### Density and effective electron mass computed for a set of crystals that contain nitrogen

We calculated density and effective electron mass for 11 crystals that contain nitrogen. All values come from PBE+D3(BJ) calculations carried out in VASP 6.6.1.

| crystal | density (g/cm³) | electron mass (mₑ) |
|---|---|---|
| BSbN2 (R3) | 4.3 | 1.241 |
| HfIN (R-3m) | 8.7 | 1.016 |
| ZrHf3N4Cl4 (Cm) | 6.7 | 0.941 |
| GeCN2O (Cc) | 4.3 | 0.690 |
| LaNbBr2N2 (Pmm2) | 5.1 | 0.688 |
| AlB7N8 (Pmm2) | 2.3 | 0.636 |
| LiPNF (R3m) | 2.7 | 0.576 |
| AlBN2 (R3) | 2.5 | 0.492 |
| AlB5PN5 (Amm2) | 2.4 | 0.473 |
| NaH2N (P4_2/ncm) | 1.8 | 0.381 |
| Ga4N3Cl3 (Cm) | 3.7 | 0.288 |

Crystals with a higher density tend to have a larger effective electron mass as well, though not in every case. The comparison of Ga4N3Cl3 with AlB7N8 runs against the tendency: the density of Ga4N3Cl3 is higher (3.7 g/cm³ against 2.3 g/cm³), whereas its effective electron mass is smaller (0.288 mₑ against 0.636 mₑ).

Here, too, the tendency does not hold. For ZrHf3N4Cl4, the density is higher than for BSbN2 (6.7 g/cm³ and 4.3 g/cm³), whereas the effective electron mass is smaller (0.941 mₑ and 1.241 mₑ). Of all the entries, BSbN2 reaches the largest effective electron mass and Ga4N3Cl3 the smallest, with 1.241 mₑ and 0.288 mₑ respectively.